We calculated mean nearest-neighbour distance and surface energy for 12 films that contain oxygen with SevenNet-l3i5+D3(BJ), using SevenNet. The table gives the results.

| crystal | crystal structure | film | mean nearest-neighbour distance (Å) | surface energy (J/m²) |
|---|---|---|---|---|
| Zn2CdO3(010) | Imm2 | 20.0 Å | 2.00 | 1.137 |
| SiO2(100) | rutile | 14.7 Å | 1.75 | 1.550 |
| BeO(001) | P4_2/mnm | 6.7 Å | 1.58 | 2.122 |
| ZnP2O6(001) | C2/c | 4.7 Å | 1.57 | 0.994 |
| KSbO3(10-11) | R-3 | 4.5 Å | 2.10 | 0.722 |
| Mg4ZnO5(100) | C2/m | 12.9 Å | 2.01 | 3.281 |
| MgZnO2(11-20) | R-3m | 9.0 Å | 2.05 | 2.118 |
| GeSnO4(001) | P2_1/c | 5.1 Å | 1.88 | 1.439 |
| Y2O3(0001) | R-3c | 10.0 Å | 2.18 | 1.605 |
| AlInCu2O4(010) | C2/m | 6.0 Å | 1.86 | 1.039 |
| MgTiO3(001) | C2/m | 19.1 Å | 1.91 | 0.968 |
| ScInO3(0001) | R-3 | 19.4 Å | 2.08 | 1.337 |

The surface energy ranges from 0.722 J/m² for KSbO3(10-11) to 3.281 J/m² for Mg4ZnO5(100). There is no evident relation between the mean nearest-neighbour distance and the surface energy among the crystals listed. BeO(001) and ZnP2O6(001) have nearly the same mean nearest-neighbour distance (1.58 Å and 1.57 Å) but clearly different surface energy (2.122 J/m² and 0.994 J/m²).